Work function and density of states near the Fermi level of films with (100) faces that contain phosphorus

I calculated the work function and density of states near the Fermi level of 7 films with (100) faces that contain phosphorus with PBE, running SIESTA 5.4.2, and set out the values in the table below.

```
crystal        crystal structure    film  work function (eV)  DOS within 0.2 eV of the Fermi level (states/eV per atom)
Cs2ZrAsP(100)               Immm  10.3 Å               2.263                                                       0.87
TaNbAsP(100)                Imm2  10.2 Å               4.420                                                       0.50
ScCuP2(100)               P4/nmm   5.4 Å               4.472                                                       0.45
LiCu2P2(100)              I4/mmm   7.8 Å               4.199                                                       0.34
KMnP(100)                 P4/nmm   7.6 Å               2.498                                                       0.68
Ni2PI(100)                Pmn2_1   5.2 Å               4.993                                                       1.03
CsFeMoP2(100)              I-4m2   7.9 Å               3.075                                                       0.58
```

Between work function and density of states near the Fermi level the table shows no evident connection. Of the crystals in the table, Ni2PI(100) has the largest work function, 4.993 eV, and Cs2ZrAsP(100) the smallest, 2.263 eV.